The density of states near the Fermi level and Fermi velocity given here for 9 crystals of three elements were calculated, with LDA as the method and SIESTA 5.4.2 as the code. The crystal structures were relaxed beforehand with PBEsol, a different method from the one used for these values. Unlike the other columns, the mean atomic mass is simply worked out from the formula.

| crystal | DOS within 0.2 eV of the Fermi level (states/eV per atom) | mean atomic mass (u) | mean Fermi velocity (×10⁵ m/s) |
|---|---|---|---|
| Ni2NCl (P-4m2) | 0.6 | 41.71 | 1.46 |
| TiCu2Pd (P4/mmm) | 1.7 | 70.34 | 1.65 |
| CoMoSi (half-Heusler) | 1.6 | 60.99 | 1.79 |
| Mn2ZnAl (P4/mmm) | 0.7 | 50.56 | 3.58 |
| ZrCu2Pd (P4/mmm) | 0.8 | 81.18 | 3.63 |
| Al2CoRu (P4/mmm) | 0.6 | 53.49 | 3.71 |
| ZrVC2 (R-3m) | 0.4 | 41.55 | 4.10 |
| CuScO2 (P4/mmm) | 0.3 | 35.12 | 5.39 |
| AlNiCu2 (F-43m) | 0.4 | 53.19 | 8.26 |

At the top of the range in Fermi velocity sits AlNiCu2 with 8.26 ×10⁵ m/s, and at the bottom Ni2NCl with 1.46 ×10⁵ m/s. In most cases, the crystal with the higher density of states near the Fermi level has the lower Fermi velocity.

Compare ZrCu2Pd and Ni2NCl: ZrCu2Pd has a higher density of states near the Fermi level, 0.8 states/eV per atom against 0.6 states/eV per atom, and still its Fermi velocity of 3.63 ×10⁵ m/s is higher than the 1.46 ×10⁵ m/s of Ni2NCl. The 3 crystals that contain aluminium have a mean Fermi velocity of 5.18 ×10⁵ m/s, the others one of 3.00 ×10⁵ m/s.